Calculated band gaps for crystals that contain gallium

The table below lists the band gaps of 8 crystals that contain gallium, calculated with HSE06+D3(BJ) in VASP 6.6.1. We did not relax the structures again. They had been relaxed earlier with PBE. The mean atomic mass needed no calculation beyond the formula.

```json
[
  {"crystal": "GaInBi2", "structure": "P3m1", "band gap (eV)": 0.00, "mean atomic mass (u)": 151},
  {"crystal": "GaIn5As6", "structure": "Cm", "band gap (eV)": 0.20, "mean atomic mass (u)": 91},
  {"crystal": "GaInSb2", "structure": "P-4m2", "band gap (eV)": 0.21, "mean atomic mass (u)": 107},
  {"crystal": "GaInSbAs", "structure": "R3m", "band gap (eV)": 0.25, "mean atomic mass (u)": 95},
  {"crystal": "GaInS3", "structure": "P6_3/mmc", "band gap (eV)": 0.69, "mean atomic mass (u)": 56},
  {"crystal": "GaP", "structure": "R-3m", "band gap (eV)": 1.54, "mean atomic mass (u)": 50},
  {"crystal": "GaP", "structure": "zinc blende", "band gap (eV)": 2.34, "mean atomic mass (u)": 50},
  {"crystal": "Al3GaS6", "structure": "R3", "band gap (eV)": 2.79, "mean atomic mass (u)": 34}
]
```

As a tendency, a larger band gap went with a lower mean atomic mass in this table. GaInSb2 and GaIn5As6 went against the tendency. The band gap was larger for GaInSb2 (0.21 eV) than for GaIn5As6 (0.20 eV), while the mean atomic mass of GaInSb2 (107 u) was higher than that of GaIn5As6 (91 u).